Results for point defects in crystals that contain arsenic: maximum gap near the Fermi level, distance to the site's neighbours and change in volume per atom

The maximum gap near the Fermi level, distance to the site's neighbours and change in volume per atom of 11 point defects in crystals that contain arsenic were computed with LDA. CP2K 2026.2 was used for all runs, and the table shows the results.

```
crystal     crystal structure                                                               defect  max. gap near the Fermi level (eV)  mean distance to neighbours (Å)  change in volume (%)
B5As2P3                  Imm2                                                              16.7% S                                0.89                            1.991                -0.124
BAs               zinc blende                                                              3.7% Te                                1.15                            2.199                 1.183
AlGa4As5                  I-4                                           Pb-doped, cell of 40 atoms                                0.41                            2.660                 2.350
Ga3AlAs4                P-42m  Ge-doped, −1.2% biaxial strain in the (001) plane, cell of 32 atoms                                0.55                            2.481                 0.714
Al2InAsP2                  Cm                                                             12.5% Se                                0.92                            2.593                 1.300
Al2Ga3As4P                R3m                                                              6.25% S                                0.54                            2.440                -0.181
Ga2AsP                     Cm                                                             8.33% Sn                                0.75                            2.541                 2.867
AlAs                 wurtzite                                           Te-doped, cell of 36 atoms                                1.58                            2.668                 1.479
Al2AsP                     Pm                                           Bi-doped, cell of 48 atoms                                1.05                            2.602                 1.354
Al2SbAs                   R3m                                                             6.25% Si                                0.58                            2.403                -0.852
Ga4As3P                   R3m                                                               25% Zn                                0.29                            2.410                -1.079
```

The change in volume per atom and the distance to the site's neighbours tend to rise together. A larger change in volume per atom usually comes with a larger distance to the site's neighbours. B5As2P3 with 16.7% S and Ga4As3P with 25% Zn go against this. B5As2P3 with 16.7% S has a larger change in volume per atom (-0.124 % against -1.079 %), yet its distance to the site's neighbours is smaller (1.991 Å against 2.410 Å). The change in volume per atom is largest for Ga2AsP with 8.33% Sn (2.867 %) and smallest for Ga4As3P with 25% Zn (-1.079 %).